**Density, volume per atom and band gap of crystals that contain gallium**

Here we give the density, volume per atom and band gap for 17 crystals that contain gallium. These are calculated values, obtained with WC in GPAW 26.7.0. The mean atomic mass is not a calculated result. It follows directly from the chemical formula.

| crystal | structure | mean atomic mass (u) | density (g/cm³) | volume per atom (Å³) | band gap (eV) |
|---|---|---|---|---|---|
| GaIn2As3 | P3m1 | 87.35 | 5.50 | 26.388 | 0.00 |
| GaInN2 | P3m1 | 53.14 | 6.50 | 13.569 | 0.26 |
| AlGaB2As4 | P-42m | 52.25 | 4.82 | 18.009 | 0.61 |
| Ga3SbAs2 | I-4m2 | 80.13 | 5.36 | 24.832 | 0.00 |
| Ga4As3P | I-42m | 66.83 | 4.96 | 22.380 | 0.64 |
| GaAlN2 | P-4m2 | 31.18 | 4.63 | 11.173 | 2.67 |
| NaGa2AgTe4 | I-4 | 97.59 | 5.11 | 31.715 | 0.70 |
| YGa2N3 | Immm | 45.06 | 6.65 | 11.252 | 0.85 |
| NaGaSe2 | R-3m | 62.66 | 4.84 | 21.503 | 0.49 |
| GaInP2 | R3m | 61.62 | 4.47 | 22.896 | 0.63 |
| GaBP2 | P-4m2 | 35.62 | 3.76 | 15.735 | 0.19 |
| AlGaBAs3 | P3m1 | 55.38 | 4.64 | 19.825 | 0.20 |
| Mn3GaC | Pm-3m | 49.31 | 7.59 | 10.782 | 0.00 |
| AlGa3Te2S4 | Cm | 61.96 | 4.07 | 25.283 | 1.93 |
| Ga5InN6 | P2/m | 45.62 | 7.52 | 10.071 | 0.00 |
| Ga2In2AsP3 | Amm2 | 67.12 | 4.74 | 23.491 | 0.52 |
| AgGaS2 | I-42d | 60.43 | 4.72 | 21.241 | 0.81 |

There is a general trend for the volume per atom and the mean atomic mass to rise together, although it does not hold for every crystal. Compare GaBP2 and Mn3GaC. The volume per atom of GaBP2 (15.735 Å³) is larger than that of Mn3GaC (10.782 Å³), but the mean atomic mass of GaBP2 (35.62 u) is lower than that of Mn3GaC (49.31 u). The same kind of exception appears for GaAlN2 and Ga5InN6. With 11.173 Å³, GaAlN2 has a larger volume per atom than Ga5InN6, which has 10.071 Å³. Even so, the mean atomic mass of GaAlN2 (31.18 u) is lower than that of Ga5InN6 (45.62 u). The volume per atom ranges from 10.071 Å³ for Ga5InN6 to 31.715 Å³ for NaGa2AgTe4.